Calculated formation energy, density and lattice parameter a of crystals of space group I4/mcm that contain tellurium

This table collects our PET-OMat-S results for the formation energy, density and lattice parameter a of 6 crystals of space group I4/mcm that contain tellurium. We run all calculations in UPET.

| crystal | formation energy (eV/atom) | density (g/cm³) | a (Å) |
|---|---|---|---|
| RbInTe2 | -0.721 | 4.9 | 9.0879 |
| KInTe2 | -0.716 | 4.7 | 8.8400 |
| InTlTe2 | -0.386 | 6.8 | 8.7347 |
| GaTlTe2 | -0.381 | 6.8 | 8.6482 |
| InTe | -0.309 | 6.0 | 8.6409 |
| NaInTe2 | -0.590 | 5.0 | 8.4256 |

The lattice parameter a tends to fall as the formation energy rises: where the formation energy is higher, the lattice parameter a is mostly smaller. GaTlTe2 and NaInTe2 go against this tendency. The formation energy of GaTlTe2 is higher (-0.381 eV/atom against -0.590 eV/atom), yet its lattice parameter a is larger (8.6482 Å against 8.4256 Å). The lattice parameter a is largest for RbInTe2, at 9.0879 Å, and smallest for NaInTe2, at 8.4256 Å. Down the group, the lattice parameter a grows step by step: NaInTe2 8.4256 Å, KInTe2 8.8400 Å, RbInTe2 9.0879 Å.